This table gives calculated values of mean nearest-neighbour distance, formation energy and density for 13 crystals of four elements. The calculations were done with rev-vdW-DF2 in CP2K. Only the mean atomic mass column was not calculated in this way: it is taken from the formula.

```
crystal      structure  mean atomic mass (u)  mean nearest-neighbour distance (Å)  formation energy (eV/atom)  density (g/cm³)
ReMoTe2S2        P-6m2                 100.2                                 2.58                       −0.26             7.56
WMo3Te7S            Pm                 116.4                                 2.72                       −0.22             7.48
Nb2WMoSe8         Pmm2                  91.4                                 2.58                       −0.72             7.01
TaNbAu2S6       Pmc2_1                  86.0                                 2.40                       −0.71             6.70
HfTiMo2Si8          P2                  53.6                                 2.54                       −0.40             6.16
GaSbTe2Se         Imm2                 105.1                                 2.97                       −0.15             6.14
TaGaCd2As4        Pmm2                  96.9                                 2.52                        0.01             5.98
GeSb2Te2Se2        R3m                 104.2                                 2.92                       −0.18             5.92
ScSb3Te3Se3        R3m                 103.0                                 2.92                       −0.51             5.75
AlGaInN3          P2_1                  42.3                                 1.96                       −0.74             5.57
AuCSN              R3m                  63.8                                 1.52                        0.45             5.02
SiSnSe2S2         P2/m                  61.5                                 2.46                       −0.38             4.43
ScNbN2Cl2        P-6m2                  39.5                                 2.16                       −1.15             3.88
```

In most cases, a crystal whose mean nearest-neighbour distance is larger also has a higher mean atomic mass. Compared with TaNbAu2S6, HfTiMo2Si8 has the larger mean nearest-neighbour distance (2.54 Å against 2.40 Å), yet its mean atomic mass of 53.6 u is lower than the 86.0 u of TaNbAu2S6.